**Densities of states near the Fermi level in crystals that contain iodine**

This entry lists 9 crystals that contain iodine together with their densities of states near the Fermi level, which I obtained from PBE calculations in Quantum ESPRESSO. Unlike the other columns, the mean atomic mass needs no calculation, since the formula fixes it.

\begin{tabular}{lrr}
\hline
crystal & mean atomic mass (u) & DOS within 0.2 eV of the Fermi level (states/eV per atom) \\
\hline
CaBiI (Fmmm) & 125 & 0.3 \\
Rb2WI6 (Fm-3m) & 124 & 1.2 \\
NaPb2Se6I (Fm-3m) & 104 & 0.7 \\
Pd8PI (P-4) & 101 & 0.5 \\
SnSb2P2I2 (R3m) & 97 & 0.6 \\
Cd2PI (R-3m) & 96 & 0.2 \\
NaPb2S6I (Fm-3m) & 76 & 0.9 \\
Zn2PI (Cm) & 72 & 0.1 \\
Cr2PI (Pmn2\_1) & 65 & 0.7 \\
\hline
\end{tabular}

Knowing the mean atomic mass of a crystal in this table tells me little about its density of states near the Fermi level.